Computed mean nearest-neighbour distance and net spin moment per atom of crystals of four elements

For 7 crystals of four elements, the mean nearest-neighbour distance and net spin moment per atom given here were computed at the PBE level using VASP 6.6.1.

| crystal | mean nearest-neighbour distance (Å) | net moment per atom (μB) |
|---|---|---|
| MgCdNi4O8 (I-4m2) | 1.9616 | 0.3 |
| LaTi2NbO7 (Cmcm) | 1.9778 | 0.2 |
| ScFeBi2O6 (Cm) | 1.9996 | 0.5 |
| KNiP3O9 (R3) | 1.6586 | 0.1 |
| Ti2Co5NiMo2 (P4/mmm) | 2.5311 | 0.6 |
| Fe4CoNi4Pt (Pm) | 2.5158 | 1.5 |
| EuZn2SeC (P3m1) | 2.3349 | 1.4 |

The net spin moments per atom range from 0.1 μB for KNiP3O9 to 1.5 μB for Fe4CoNi4Pt. Taken as a whole, the entries with a larger mean nearest-neighbour distance also show a larger net spin moment per atom in most cases. One departure concerns LaTi2NbO7 and MgCdNi4O8. The mean nearest-neighbour distance is 1.9778 Å for LaTi2NbO7 and 1.9616 Å for MgCdNi4O8, while the net spin moment per atom is 0.2 μB and 0.3 μB respectively, so the net spin moment per atom of LaTi2NbO7 is smaller despite the larger mean nearest-neighbour distance. Although their mean nearest-neighbour distances are almost equal, at 2.5311 Å and 2.5158 Å, Ti2Co5NiMo2 and Fe4CoNi4Pt differ markedly in net spin moment per atom: 0.6 μB against 1.5 μB.